Crystals of three elements: formation energy and elastic constant C12

The table that follows gathers 9 crystals of three elements together with their formation energy and elastic constant C12. The values are not measured but calculated, with MACE-MPA-0 as implemented in MACE.

```
crystal,structure,formation energy (eV/atom),C12 (GPa)
LaCeCl6,P-6,-2.48,19.4
LaCeH6,R-3m,-0.61,41.6
Cu3BiS4,P-43m,-0.22,53.1
Ni4Sb3S5,R3,-0.26,56.2
NiCu2Ag,R3m,0.15,100.4
Zn8AgAu7,Pm-3m,-0.19,112.8
Ta2ZnO6,P4_2/mnm,-2.71,142.1
ZrTiO4,R-3m,-3.17,161.0
FePd2Ir,Heusler,0.24,220.7
```

The highest formation energy in the table belongs to FePd2Ir and the lowest to ZrTiO4. I can see no clear relation between elastic constant C12 and formation energy in this table.